# Computed lattice parameter a, density and bulk modulus for crystals of space group I4/mcm

In the unnamed code, with r2SCAN, the lattice parameter a, density and bulk modulus were calculated for 12 crystals of space group I4/mcm, and the table reports the results. The column of mean atomic mass needs no calculation, since it follows from the formula.

| crystal | a (Å) | density (g/cm³) | bulk modulus (GPa) | mean atomic mass (u) |
|---|---|---|---|---|
| Ta2Ni | 6.19 | 15.1 | 231.31 | 140.20 |
| V2Co | 5.63 | 7.2 | 221.62 | 53.61 |
| RuGe2 | 5.80 | 8.8 | 167.62 | 82.11 |
| In2Ni | 6.33 | 8.6 | 76.83 | 96.11 |
| Al2Pt | 6.04 | 8.6 | 145.78 | 83.01 |
| Ta2Co | 6.08 | 15.2 | 236.12 | 140.28 |
| CoMo2 | 5.90 | 10.0 | 279.69 | 83.61 |
| In2Pt | 6.65 | 11.5 | 105.37 | 141.57 |
| Tl2Pt | 6.94 | 14.8 | 75.06 | 201.28 |
| InRuSn4 | 6.98 | 8.2 | 73.87 | 115.12 |
| SrTiO3 | 5.52 | 5.1 | 186.27 | 36.70 |
| PtPb2 | 7.00 | 14.2 | 83.67 | 203.16 |

- Of all entries, CoMo2 shows the highest bulk modulus and InRuSn4 the lowest, with 279.69 GPa and 73.87 GPa respectively.
- Where the lattice parameter a is larger, the bulk modulus is usually lower.
- An exception is Ta2Ni against RuGe2: Ta2Ni has the larger lattice parameter a of the two (6.19 Å against 5.80 Å), yet its bulk modulus of 231.31 GPa is higher than that of RuGe2 (167.62 GPa).
- Of the entries, 3 contain cobalt, and their mean bulk modulus is 245.81 GPa, compared with 127.31 GPa for the remaining crystals.